Entries: 18 crystals that contain platinum. For each, formation energy, volume per atom and minimum optical phonon frequency as calculated with MACE-MPA-0 (MACE).

```
crystal                formation energy (eV/atom)  volume per atom (Å³)  min. optical phonon at Γ (cm⁻¹)
HfPtGe (half-Heusler)                     −0.9808                 19.56                           155.85
NiCu2Pt (F-43m)                           −0.0169                 12.85                           133.49
PdPt (P4/mmm)                             −0.0325                 15.44                           126.76
Al2PtIr (Heusler)                         −0.8753                 14.14                            97.45
Co2PtIrSi4 (Pm)                           −0.6218                 13.33                            86.85
MnFe2Ni6Pt3 (Pmm2)                        −0.1996                 12.62                            78.81
HgPd2Pt (C2/m)                            −0.0482                 16.70                            74.00
Al2CoPt2 (Imm2)                           −0.5362                 14.05                            73.94
Al3Cu3AgPt5 (P2/m)                        −0.6004                 14.28                            64.42
PdPtSiGe (P2_1/m)                         −0.5460                 15.78                            59.22
Fe3PdPt (P4mm)                            −0.0927                 13.61                            51.34
Fe2CoPtB2 (Fmm2)                          −0.2056                  9.80                            41.10
VCo2Pt2Ge (P-6m2)                         −0.1639                 13.81                           −26.37
Hf2Co3Pt3B2 (P4mm)                        −0.5339                 13.40                           −27.33
Sc2GaPt8Sb (R3m)                          −0.5903                 17.91                           −79.07
La2PtGeO6 (R-3)                           −2.2988                 13.26                          −109.25
SrPt2PbO6 (P-6m2)                         −1.1532                 14.78                          −144.18
Pt2SeO (P4/mmm)                            0.3665                 15.51                          −312.57
```

Formation energy and minimum optical phonon frequency show no consistent trend here. HfPtGe has the highest minimum optical phonon frequency in the table, 155.85 cm⁻¹. Pt2SeO has the lowest, −312.57 cm⁻¹. Convention for the table: imaginary phonon frequencies are given with a negative sign. Their presence indicates that the structure is not stable in this form.